The table lists the band gaps of 12 crystals of four elements, calculated with B3LYP in VASP 6.6.1. We relax all structures with PBEsol before these calculations. The calculations do not produce the mean atomic mass. The formula determines it.

```
crystal,mean atomic mass (u),band gap (eV)
NaIn3Sb2Te2 (P-4m2),108,1.1
Cs2CuBiBr6 (Fm-3m),102,2.0
Al3Ga2InSb6 (Cm),89,1.4
Cs2AgAuCl6 (I4/mmm),78,1.5
HfTiPb2O6 (P4mm),74,4.1
HfTi2Pb3O9 (P4/mmm),69,3.2
NbVBi2O8 (I-4m2),57,4.1
Sr2HfSnO6 (P4/mmm),57,5.7
Al2In2AsP3 (Amm2),56,2.7
Ba3HfTi2O9 (Cmm2),55,4.1
RbLiBrCl (R3m),52,6.0
HfSi4GeN8 (F-43m),34,4.9
```

- RbLiBrCl has the largest band gap in the table, at 6.0 eV, and NaIn3Sb2Te2 the smallest, at 1.1 eV.
- In general, where the mean atomic mass is higher, the band gap is smaller.
- HfTiPb2O6 and Al2In2AsP3 go the other way. HfTiPb2O6 has the higher mean atomic mass, 74 u against 56 u, and still its band gap is larger, 4.1 eV against 2.7 eV.
- The pair of Sr2HfSnO6 and Ba3HfTi2O9 likewise runs against the trend. Although Sr2HfSnO6 has a higher mean atomic mass (57 u, against 55 u), its band gap is larger, at 5.7 eV compared with 4.1 eV for Ba3HfTi2O9.
- Crystals that contain indium, 3 in all, average 1.7 eV in band gap, against 4.0 eV for the remainder.
- Sr2HfSnO6 and Al2In2AsP3 agree closely in mean atomic mass at 57 u and 56 u, but their band gaps of 5.7 eV and 2.7 eV are clearly apart.